# Computed volume per atom and formation energy, crystals that contain carbon

Given: the volume per atom and formation energy of 9 crystals that contain carbon, as calculated with PBEsol in VASP.

| crystal | structure | volume per atom (Å³) | formation energy (eV/atom) |
|---|---|---|---|
| GePbB2C | Ima2 | 15.71 | 0.65 |
| TiGeSnC | Pmm2 | 18.93 | 0.37 |
| HfSi5SnC5 | P3m1 | 12.89 | 0.12 |
| ZrSi3Ge2C2 | R3m | 14.85 | 0.09 |
| Ti2NbMoC4 | Cmm2 | 10.71 | -0.14 |
| TaNb2W5C6 | Pm | 11.44 | -0.25 |
| TiNbAlC | R3m | 14.04 | -0.64 |
| Ta3CN2 | P6_3/mmc | 10.91 | -0.86 |
| Ti3Nb2C2N3 | Imm2 | 10.04 | -1.33 |

Of these, TiGeSnC has the largest volume per atom (18.93 Å³) and Ti3Nb2C2N3 the smallest volume per atom (10.04 Å³). Crystals with a higher formation energy mostly have a larger volume per atom. An exception: Ti2NbMoC4 has a higher formation energy than TiNbAlC (-0.14 eV/atom against -0.64 eV/atom), and still its volume per atom of 10.71 Å³ is smaller than that of TiNbAlC, 14.04 Å³.